Work function and density of states near the Fermi level for a set of films with (110) faces

The values in the table below are the work function and density of states near the Fermi level of 9 films with (110) faces, calculated with r2SCAN+SOC using the unnamed code.

```
crystal       crystal structure    film  work function (eV)  DOS within 0.2 eV of the Fermi level (states/eV per atom)
VRu(110)              CsCl type  12.6 Å                 4.6                                                       1.27
VRh8(110)                I4/mmm  11.3 Å                 4.8                                                       1.25
Ra(110)                     bcc  17.9 Å                 2.3                                                       1.08
PbBi(110)                P4/mmm  15.0 Å                 4.0                                                       0.56
TaMoN(110)               P4/nmm   4.3 Å                 3.8                                                       0.50
TaVC2(110)               P4/mmm   4.3 Å                 3.5                                                       0.47
InAs(110)             rock salt  12.0 Å                 4.8                                                       0.47
TiRu2Si(110)            Heusler  18.9 Å                 4.3                                                       0.22
ZrHfC2(110)              P4/mmm   9.4 Å                 4.0                                                       0.12
```

I looked for a link between the density of states near the Fermi level and the work function, but within this table there is none that stands out.